**Results for crystals that contain hafnium: mean nearest-neighbour distance and formation energy**

For 12 crystals that contain hafnium, the table gives the mean nearest-neighbour distance and formation energy as we calculate them with MACE-MPA-0, using MACE. Unlike the other columns, the mean atomic mass follows directly from the formula.

```
crystal               mean atomic mass (u)  mean nearest-neighbour distance (Å)  formation energy (eV/atom)
HfSi2Ge3N8 (Pm)                       40.3                               1.7989                      -0.639
HfSiGeSnO8 (Cmm2)                     43.8                               1.8744                      -2.427
Hf2Ti4SiGeO16 (I222)                  37.7                               1.9052                      -3.072
HfTiZn2O6 (C2/m)                      45.3                               1.9626                      -2.642
ZrHfCr2N4 (Pmm2)                      53.7                               2.1147                      -0.899
SrHfTiPbO6 (F-43m)                    61.7                               2.1653                      -2.996
Hf2Ti2NbC5 (Imm2)                     60.6                               2.2222                      -0.851
SrHf2PbO6 (P4/mmm)                    74.8                               2.2401                      -3.115
Hf3CN2 (I4/mmm)                       95.9                               2.2514                      -1.618
ZrHf5C2N4 (P-3m1)                     88.6                               2.2692                      -1.550
HfNiSiGe (Pmn2_1)                     84.5                               2.4433                      -0.426
Zr3HfSe8 (Cmmm)                       90.3                               2.7797                      -1.047
```

In most cases, a higher mean atomic mass goes with a larger mean nearest-neighbour distance. The tendency does not hold for Hf3CN2 and HfNiSiGe. Although Hf3CN2 has the higher mean atomic mass of the two, 95.9 u against 84.5 u, its mean nearest-neighbour distance of 2.2514 Å is smaller than the 2.4433 Å of HfNiSiGe. With almost equal mean atomic mass, 88.6 u for ZrHf5C2N4 and 90.3 u for Zr3HfSe8, the two crystals still differ clearly in mean nearest-neighbour distance (2.2692 Å and 2.7797 Å).